Maximum atomic spin moment and gap between filled and empty levels in a set of point defects in crystals that contain oxygen

For 10 point defects in crystals that contain oxygen, the maximum atomic spin moment and gap between filled and empty levels were calculated with PW91, using SIESTA, and are listed in the table. The crystal structures had been relaxed with r2SCAN before these calculations.

| crystal | crystal structure | defect | max. spin moment of an atom (μB) | gap between filled and empty levels (eV) |
|---|---|---|---|---|
| MgZnGe2O6 | R3 | N-doped, cell of 40 atoms | 0.8 | 1.159 |
| LaY2AlO6 | R3 | 16.7% N | 0.7 | 0.696 |
| CsO | Immm | N-doped, cell of 32 atoms | 0.6 | 0.472 |
| ZrHfO4 | P-4m2 | Hf vacancy, cell of 23 atoms | 0.8 | 0.336 |
| Li2GeO3 | Cmc2_1 | Cl-doped, cell of 36 atoms | 0.3 | 0.060 |
| Si2N2O | Cmc2_1 | B-doped, cell of 30 atoms | 0.3 | 0.054 |
| KPH2SO3 | Cm | H vacancy, cell of 31 atoms | 0.5 | 0.025 |
| BPO4 | I-4 | Sn-doped, cell of 30 atoms | 0.2 | 0.019 |
| AlGa3O6 | R3 | Al vacancy, cell of 39 atoms | 0.5 | 0.000 |
| MgCdSn2O6 | R3 | Bi-doped, cell of 40 atoms | 0.1 | 0.000 |

In most cases, a crystal whose gap between filled and empty levels is larger also has a larger maximum atomic spin moment. For Cl-doped Li2GeO3 and the H vacancy in KPH2SO3, the relation is reversed. The gap between filled and empty levels of Cl-doped Li2GeO3 is larger (0.060 eV against 0.025 eV), but its maximum atomic spin moment is smaller (0.3 μB against 0.5 μB).